### Band gap, mean nearest-neighbour distance and density in crystals of space group R-3 that contain silicon

For 6 crystals of space group R-3 that contain silicon, the band gap, mean nearest-neighbour distance and density given below were calculated with r2SCAN+rVV10, using the unnamed plane-wave code. Unlike the other columns, the mean atomic mass is obtained directly from the formula and not from the calculations.

| crystal | band gap (eV) | mean nearest-neighbour distance (Å) | density (g/cm³) | mean atomic mass (u) |
|---|---|---|---|---|
| Cd4SiGeSn2O12 | 1.9 | 1.941 | 7.5 | 49.0 |
| CdSiO3 | 3.1 | 1.860 | 6.1 | 37.7 |
| SiSbTe3 | 0.7 | 2.595 | 5.5 | 106.5 |
| ZnSiO3 | 4.8 | 1.808 | 5.3 | 28.3 |
| MgSiO3 | 7.1 | 1.807 | 3.8 | 20.1 |
| Si | 0.0 | 2.353 | 2.6 | 28.1 |

In general, the band gap is smaller where the mean nearest-neighbour distance is larger. Contrary to this tendency, the band gap of SiSbTe3 (0.7 eV) is larger than that of Si (0.0 eV), even though the mean nearest-neighbour distance of SiSbTe3 (2.595 Å) is larger than that of Si (2.353 Å). Of the crystals listed, SiSbTe3 has the largest mean nearest-neighbour distance (2.595 Å) and MgSiO3 the smallest (1.807 Å).